**A data brief on films that contain sulfur: band gap, electron affinity and ionisation energy**

We calculated the band gap, electron affinity and ionisation energy of 10 films that contain sulfur with PBE+D3, using CP2K. The results are summarized in the table. The structures used here come from an earlier relaxation with PBE.

| crystal | crystal structure | film | band gap (eV) | electron affinity (eV) | ionisation energy (eV) |
|---|---|---|---|---|---|
| CuSbS2(010) | Pnma | 3.8 Å | 0.774 | 4.17 | 4.9 |
| CuAgAs2S2(100) | Pmn2_1 | 5.8 Å | 1.053 | 4.00 | 5.1 |
| AgPS3(110) | C2/m | 11.3 Å | 1.503 | 4.27 | 5.8 |
| Cd3HgSe2S2(010) | Cm | 6.5 Å | 1.609 | 4.23 | 5.8 |
| Cd5Te2Se2S(11-20) | R3m | 4.5 Å | 2.037 | 3.47 | 5.5 |
| ZnS(10-10) | wurtzite | 13.3 Å | 2.173 | 3.88 | 6.1 |
| GaInS3(010) | Cm | 3.8 Å | 2.220 | 3.98 | 6.2 |
| Zn6Cd2SeS7(11-20) | – | 8 Å, Se at the surface | 2.247 | 3.89 | 6.1 |
| Zn3CdS4(11-20) | – | 8 Å, S at the surface | 2.280 | 3.92 | 6.2 |
| La2SO2(11-20) | P-3m1 | 10.2 Å | 2.414 | 1.61 | 4.0 |

Crystals with a larger band gap tend to have a smaller electron affinity. Compare Zn3CdS4(11-20) with Cd5Te2Se2S(11-20): the band gap is 2.280 eV for Zn3CdS4(11-20) and 2.037 eV for Cd5Te2Se2S(11-20), so Zn3CdS4(11-20) has the larger band gap. Its electron affinity, however, is larger, 3.92 eV against 3.47 eV. Of all entries, La2SO2(11-20) shows the smallest electron affinity, 1.61 eV, while AgPS3(110) shows the largest, 4.27 eV.